Below are band gap and refractive index of 6 crystals of space group C2/m. We calculated them with the unnamed plane-wave code at the r2SCAN+D4 level. The crystal structures were relaxed beforehand with r2SCAN. The column for mean atomic mass comes from the formula alone.

```json
[
  {"crystal": "Al2O3", "band gap (eV)": 5.6, "mean atomic mass (u)": 20.39, "long-wavelength refractive index": 1.7},
  {"crystal": "Mg5Zn2O7", "band gap (eV)": 3.7, "mean atomic mass (u)": 26.02, "long-wavelength refractive index": 1.9},
  {"crystal": "Lu2O3", "band gap (eV)": 4.4, "mean atomic mass (u)": 79.59, "long-wavelength refractive index": 2.0},
  {"crystal": "Ba2Cu2O3", "band gap (eV)": 2.2, "mean atomic mass (u)": 64.25, "long-wavelength refractive index": 2.1},
  {"crystal": "Ba2Ag2O3", "band gap (eV)": 2.1, "mean atomic mass (u)": 76.91, "long-wavelength refractive index": 2.1},
  {"crystal": "MgZn4O5", "band gap (eV)": 2.1, "mean atomic mass (u)": 36.58, "long-wavelength refractive index": 2.1}
]
```

On the whole, the band gap is smaller in crystals whose refractive index is higher. Lu2O3 and Mg5Zn2O7 go against this tendency. Lu2O3 has the higher refractive index (2.0 against 1.9), but its band gap is larger (4.4 eV against 3.7 eV).